## Table of crystals of space group Cmme with band gap, Young's modulus and transverse speed of sound

Here are 8 crystals of space group Cmme with their band gap, Young's modulus and transverse speed of sound. These values come from PBEsol calculations run in VASP.

| crystal | band gap (eV) | Young's modulus (GPa) | transverse speed of sound (km/s) |
|---|---|---|---|
| WMoSi4 | 0.00 | 455.05 | 4.9 |
| NbMo | 0.00 | 234.83 | 3.0 |
| Mg3SbAs | 0.00 | 61.86 | 2.7 |
| Al2CoCu | 0.00 | 233.18 | 3.9 |
| CuAuO | 0.18 | 10.93 | 0.6 |
| Mg3AsP | 0.43 | 89.12 | 3.7 |
| LiAuO | 1.14 | 30.07 | 1.1 |
| NaAuO | 1.61 | 18.50 | 1.0 |

The 3 crystals that contain oxygen have a mean band gap of 0.98 eV, and the rest have a mean of 0.09 eV. As a rough rule, crystals with a higher Young's modulus here tend to have a smaller band gap, though not in every case. For LiAuO and CuAuO, the Young's modulus is 30.07 GPa and 10.93 GPa, and the band gap is 1.14 eV and 0.18 eV. Here the crystal with the higher Young's modulus has the larger band gap, against the tendency.